We calculate the elastic constant C11 and linear thermal expansion coefficient at 300 K of 9 crystals that contain chlorine with PET-OMAD-S, using UPET 0.3.1, and collect the results below.

| crystal | C11 (GPa) | linear thermal expansion at 300 K (×10⁻⁶/K) |
|---|---|---|
| BeCl2 (P3_121) | 31.47 | 22.97 |
| Ba2AsCl (R-3m) | 51.60 | 27.49 |
| K2PtCl4 (P4/mmm) | 29.95 | 43.44 |
| Ca2PCl (R-3m) | 77.77 | 22.64 |
| SrCl2 (fluorite) | 70.65 | 23.57 |
| AlCl3 (R-3c) | 74.22 | 18.50 |
| Cs2InAgCl6 (Fm-3m) | 50.03 | 28.02 |
| SrClF (P4/nmm) | 91.61 | 20.05 |
| Sr2H2BrCl (P4mm) | 72.92 | 25.36 |

In general, where the linear thermal expansion coefficient at 300 K is larger, the elastic constant C11 is lower. One exception is Ba2AsCl compared with BeCl2. Its linear thermal expansion coefficient at 300 K is larger (27.49 ×10⁻⁶/K against 22.97 ×10⁻⁶/K), while its elastic constant C11 is higher (51.60 GPa against 31.47 GPa).